### Calculated density of states near the Fermi level, density and lattice parameter c of crystals of space group R-3m

This table collects the calculated density of states near the Fermi level, density and lattice parameter c of 6 crystals of space group R-3m. VASP serves for all calculations, which use rMS-RPBEl.

```
crystal,DOS within 0.2 eV of the Fermi level (states/eV per atom),density (g/cm³),c (Å)
Ti3Co4Cu,0.77,7.5,20.1940
Ti3Co4Pt,0.72,9.4,20.5159
Ti3Co4Ag,0.80,7.8,20.5874
Ta3Mo2,0.73,14.5,14.2229
Ti3Co4Rh,0.75,7.9,20.5769
Ti3Mo2,1.23,6.8,13.8901
```

Ti3Co4Ag has the largest lattice parameter c in the table (20.5874 Å), and Ti3Mo2 has the smallest lattice parameter c (13.8901 Å). No systematic connection between lattice parameter c and density appears in these data.